## Calculated volumes per atom of crystals that contain molybdenum

Here are the volumes per atom I calculated for 11 crystals that contain molybdenum, using LDA as implemented in VASP 6.6.1. Unlike the other columns, the mean atomic mass was not calculated but simply taken from the formula.

| crystal | structure | volume per atom (Å³) | mean atomic mass (u) |
|---|---|---|---|
| RhMo | WC type | 14.10 | 99 |
| PdMo | WC type | 14.47 | 101 |
| MoTe2 | P2_1/m | 24.00 | 117 |
| MoS2 | R-3m | 16.45 | 53 |
| IrMo | Pmma | 14.37 | 144 |
| MoSb | rock salt | 19.93 | 109 |
| Mo3Se4 | R-3 | 20.22 | 86 |
| Mo2C | Pbcn | 12.05 | 68 |
| CsLiMoO4 | F-43m | 20.01 | 43 |
| BaMoO3 | cubic perovskite | 12.74 | 56 |
| PtMo | Pmma | 14.68 | 146 |

In this set of crystals, knowing the mean atomic mass tells you little about the volume per atom. The volume per atom ranges from 12.05 Å³ for Mo2C up to 24.00 Å³ for MoTe2.